The calculated density of states near the Fermi level, bulk modulus and shear modulus of a set of crystals that contain carbon

For each of 14 crystals that contain carbon, the table gives the density of states near the Fermi level, bulk modulus and shear modulus, computed with r2SCAN using the unnamed code.

| crystal | structure | DOS within 0.2 eV of the Fermi level (states/eV per atom) | bulk modulus (GPa) | shear modulus (GPa) |
|---|---|---|---|---|
| TaC | P6_3/mmc | 0.4 | 268.3 | 62 |
| TiWC2 | P4/mmm | 0.4 | 331.9 | 235 |
| TaSiC2 | R3m | 0.4 | 210.7 | 105 |
| Zr2MoC2N | P3m1 | 0.3 | 259.9 | 165 |
| Sc6In2CN | Fm-3m | 0.3 | 108.6 | 90 |
| Hf2TiCN2 | P-3m1 | 0.3 | 266.4 | 189 |
| ZrNbC2 | P-3m1 | 0.3 | 268.9 | 199 |
| HfNb3C2N2 | P-6m2 | 0.3 | 301.2 | 150 |
| Hf2NbCN2 | P3m1 | 0.3 | 272.5 | 182 |
| Ta2NbC3 | I4/mmm | 0.3 | 329.1 | 237 |
| HfNbC2 | I4_1/amd | 0.3 | 279.6 | 211 |
| ZrHf2CN2 | P3m1 | 0.3 | 255.8 | 180 |
| Zr2InC | P6_3/mmc | 0.3 | 126.5 | 90 |
| TaNbC | P3m1 | 0.2 | 252.2 | 134 |

The bulk modulus and the shear modulus move together for most of these crystals, a higher bulk modulus generally coming with a higher shear modulus. The comparison of TaC with TaNbC goes against the trend. With 268.3 GPa to 252.2 GPa, TaC has the higher bulk modulus, but with 62 GPa to 134 GPa, its shear modulus is the lower of the two. A further exception comes from HfNb3C2N2 and Hf2TiCN2. The bulk modulus of HfNb3C2N2 is higher, 301.2 GPa compared with 266.4 GPa, but its shear modulus of 150 GPa is lower than the 189 GPa found for Hf2TiCN2. The bulk modulus of TaC (268.3 GPa) is close to that of Hf2TiCN2 (266.4 GPa), but the shear modulus is not: 62 GPa for TaC, 189 GPa for Hf2TiCN2.